Here we have 7 crystals that contain sodium, and for each one the table lists the shear modulus, bulk modulus, mean nearest-neighbour distance and band gap, which we calculated with PBE in VASP 6.6.1.

```json
[
  {"crystal": "K2NaCrF6", "structure": "Fm-3m", "shear modulus (GPa)": 25.24, "bulk modulus (GPa)": 44, "mean nearest-neighbour distance (Å)": 2.17, "band gap (eV)": 2.34},
  {"crystal": "NaCuI2", "structure": "P4/mmm", "shear modulus (GPa)": 11.06, "bulk modulus (GPa)": 26, "mean nearest-neighbour distance (Å)": 3.05, "band gap (eV)": 0.00},
  {"crystal": "RbNaTiF6", "structure": "F-43m", "shear modulus (GPa)": 15.48, "bulk modulus (GPa)": 30, "mean nearest-neighbour distance (Å)": 2.07, "band gap (eV)": 4.76},
  {"crystal": "KNa3Se2", "structure": "P-4m2", "shear modulus (GPa)": 9.61, "bulk modulus (GPa)": 21, "mean nearest-neighbour distance (Å)": 3.05, "band gap (eV)": 1.98},
  {"crystal": "Ba2NaLiPd2H6", "structure": "P-3m1", "shear modulus (GPa)": 13.16, "bulk modulus (GPa)": 36, "mean nearest-neighbour distance (Å)": 2.05, "band gap (eV)": 1.28},
  {"crystal": "Na3SI", "structure": "Pm-3m", "shear modulus (GPa)": 11.35, "bulk modulus (GPa)": 19, "mean nearest-neighbour distance (Å)": 2.88, "band gap (eV)": 2.49},
  {"crystal": "Cs2NaBiF6", "structure": "Fm-3m", "shear modulus (GPa)": 15.61, "bulk modulus (GPa)": 30, "mean nearest-neighbour distance (Å)": 2.50, "band gap (eV)": 5.03}
]
```

There's a tendency here in the other direction. Where the bulk modulus is higher, the mean nearest-neighbour distance is usually smaller. If you compare NaCuI2 with Na3SI, it goes against the trend. NaCuI2 has the higher bulk modulus (26 GPa against 19 GPa), and still its mean nearest-neighbour distance (3.05 Å) is larger than that of Na3SI (2.88 Å).

Band gaps calculated with PBE are usually smaller than measured ones.